**Crystals of four elements compared by mean nearest-neighbour distance, shear modulus and bulk modulus**

Below are the mean nearest-neighbour distance, shear modulus and bulk modulus of 10 crystals of four elements. All values come from PET-OMat-S calculations run in UPET.

```
crystal,structure,mean nearest-neighbour distance (Å),shear modulus (GPa),bulk modulus (GPa)
WMoTeO9,P3m1,1.907,122.7,197
MnCuRh2F12,P-1,1.957,22.4,29
La2ScFeO6,R-3,2.090,55.5,134
ZrHfCrN3,I4mm,2.143,128.2,232
TaV2SiC2,P3m1,2.165,134.6,219
Ti2TaC2N,P-3m1,2.168,165.5,265
Fe6Si3SnPb2,P3m1,2.451,53.8,109
TiNb3Al2Rh6,P-3m1,2.581,16.9,190
PdSnTe2S2,P2/m,2.614,16.1,30
GaInBiSb,R3m,2.805,16.2,35
```

Broadly speaking, the crystals whose shear modulus is higher are also the ones whose bulk modulus is higher. For MnCuRh2F12 against GaInBiSb it works the other way: the higher shear modulus belongs to MnCuRh2F12 (22.4 GPa against 16.2 GPa), but the bulk modulus of MnCuRh2F12 is lower (29 GPa against 35 GPa).